Calculated elastic constant C12 and band gap for crystals of space group P6_3/mmc that contain molybdenum

The table lists the elastic constant C12 and band gap of 7 crystals of space group P6_3/mmc that contain molybdenum. All values were calculated with PBEsol in VASP. Expect the PBEsol band gaps to be smaller than measured values.

| crystal | C12 (GPa) | band gap (eV) |
|---|---|---|
| TiMoN2 | 222.21 | 0.0 |
| ZnMoN2 | 201.06 | 0.2 |
| Co2Mo | 200.79 | 0.0 |
| MoN2 | 189.21 | 1.1 |
| CaMoN2 | 153.43 | 0.0 |
| K3Mo2ClO7 | 18.76 | 3.3 |
| K3Mo2IO7 | 16.88 | 2.8 |

Split the table. The 4 crystals that contain nitrogen average 0.3 eV in band gap. The others average 2.0 eV. The elastic constant C12 and the band gap tend to move in opposite directions. A higher elastic constant C12 usually comes with a smaller band gap. Compare ZnMoN2 and CaMoN2. The elastic constant C12 of ZnMoN2 is higher: 201.06 GPa against 153.43 GPa. But its band gap is larger: 0.2 eV against 0.0 eV.